Band gap, density and lattice parameter a in crystals with the rock-salt structure, calculated values

For 8 crystals with the rock-salt structure, the table gives the band gap, density and lattice parameter a as calculated with PBEsol using VASP. Unlike the other columns, the mean atomic mass follows directly from the formula.

```
crystal  band gap (eV)  density (g/cm³)  a (Å)  mean atomic mass (u)
LiF               9.05             2.67  4.008                    13
CaO               3.53             3.42  4.775                    28
SrO               3.15             5.09  5.132                    52
MgS               2.73             2.70  5.178                    28
CaS               2.15             2.67  5.640                    36
GeSe              0.30             5.85  5.561                    76
NbCu              0.00             8.03  5.059                    78
HgTe              0.00            10.03  6.013                   164
```

Crystals with a larger lattice parameter a tend to have a smaller band gap, though not in every case. One exception is CaS. It has a larger lattice parameter a than NbCu, 5.640 Å against 5.059 Å, but a larger band gap, 2.15 eV against 0.00 eV. The lattice parameter a ranges from 4.008 Å for LiF to 6.013 Å for HgTe.